## Comparing films that contain lithium by mean nearest-neighbour distance and density of states near the Fermi level

Using PBEsol in GPAW 26.7.0, we calculated the mean nearest-neighbour distance and density of states near the Fermi level of 16 films that contain lithium, and the results are collected in the table below.

```
crystal	crystal structure	film	mean nearest-neighbour distance (Å)	DOS within 0.2 eV of the Fermi level (states/eV per atom)
LiMgPb2(100)	–	11 Å, Li at the surface	3.0473	0.52
LiBi(110)	P4/mmm	9.4 Å	3.0228	0.49
Li2Sn5(100)	P4/mbm	15.3 Å	2.9743	0.42
LiZr(100)	P4/nmm	7.5 Å	2.9385	0.96
Li2TlCd(110)	F-43m	4.8 Å	2.8635	0.38
Li2LaAu9(0001)	–	7 Å, Li at the surface	2.8264	0.37
Na2Li4InSb(10-10)	R-3m	4.2 Å	2.8197	0.30
Li2Al10Cd3(100)	–	7 Å, Li at the surface	2.8074	0.45
Li3Cd(110)	Fm-3m	11.6 Å	2.7810	0.49
LiAg2(001)	–	14 Å, Ag at the surface	2.7670	0.30
LiAl(110)	Fd-3m	4.5 Å	2.6853	0.33
Li3Au(110)	Fm-3m	13.2 Å	2.6736	0.35
LiSn2As2(11-20)	R-3m	4.0 Å	2.6441	0.28
Li2AlAg(110)	F-43m	6.6 Å	2.6161	0.42
LiIr(11-20)	WC type	6.6 Å	2.5658	0.98
LiCoAs(001)	P4/nmm	12.1 Å	2.4422	0.75
```

There is no obvious pattern linking the density of states near the Fermi level to the mean nearest-neighbour distance in this set. LiIr(11-20) has the highest density of states near the Fermi level in the table, 0.98 states/eV per atom, and LiSn2As2(11-20) the lowest density of states near the Fermi level, 0.28 states/eV per atom.